The table below holds 12 crystals that contain iodine. Its columns give the band gaps. The values come from calculations with HSEsol in VASP 6.6.1. The crystal structures were relaxed beforehand with PBE. The mean atomic mass is not a calculated result. It follows directly from the formula.

```
crystal            mean atomic mass (u)  band gap (eV)
CuAuHgI4 (P222)                   138.4          1.309
CsI (CsCl type)                   129.9          4.520
CuAgHgI4 (P222)                   125.7          1.576
Na2SnPbI6 (P4/m)                  113.3          1.613
Cs2SnI3Br3 (Fmm2)                 111.7          1.324
CsGeI2Br (Pmmm)                   107.8          2.122
LaIO (P4/nmm)                      93.9          4.734
Cu3I2Br (Cc)                       87.4          2.297
Cu3I2Br (Cm)                       87.4          2.191
KI (CsCl type)                     83.0          4.135
Fe2PI (P-6m2)                      67.4          0.000
LiNiIO6 (P312)                     32.1          2.781
```

The largest band gap in the table is that of LaIO. The smallest is that of Fe2PI. There is no clear tendency linking the band gap to the mean atomic mass here.